# The formation energy, volume per atom and density of crystals that contain aluminium

For a first look at crystals that contain aluminium, the table shows the formation energy, volume per atom and density of 9 of them, as calculated with PET-MAD-S 1.6+D3(BJ) in UPET. The mean atomic mass in the table is not a result of the calculations. It follows directly from the chemical formula.

| crystal | structure | formation energy (eV/atom) | volume per atom (Å³) | mean atomic mass (u) | density (g/cm³) |
|---|---|---|---|---|---|
| Al5Sb2P3 | R3m | -0.439 | 23.51 | 47 | 3.330 |
| Ga3AlN4 | Amm2 | -0.961 | 11.04 | 37 | 5.495 |
| AlB7N8 | Pmm2 | -1.239 | 10.07 | 13 | 2.212 |
| AlInB6P4N4 | Pm | -0.203 | 13.26 | 24 | 3.025 |
| Sc3Al2N5 | I4/mmm | -1.865 | 10.09 | 26 | 4.259 |
| ScAl2BN4 | Cm | -1.421 | 9.03 | 21 | 3.812 |
| GaAl3N4 | P6_3mc | -1.449 | 10.56 | 26 | 4.064 |
| AlGa2Sb3 | Cc | -0.214 | 28.65 | 89 | 5.137 |
| Al2CuAgSe4 | I-4 | -0.718 | 22.66 | 68 | 4.958 |

There is a tendency here: a larger volume per atom usually goes along with a higher formation energy. The trend is not followed by Al5Sb2P3 and AlInB6P4N4. The volume per atom of Al5Sb2P3 is larger (23.51 Å³, against 13.26 Å³ for AlInB6P4N4), while the formation energy of Al5Sb2P3, at -0.439 eV/atom, is lower than the -0.203 eV/atom of AlInB6P4N4. On average, the formation energy is -1.190 eV/atom for the 6 crystals that contain nitrogen and -0.457 eV/atom for the remaining ones. The formation energy runs from -1.865 eV/atom for Sc3Al2N5 up to -0.203 eV/atom for AlInB6P4N4.

Calculations of this kind say nothing about whether each of these crystals can be made, and some of them exist only on paper.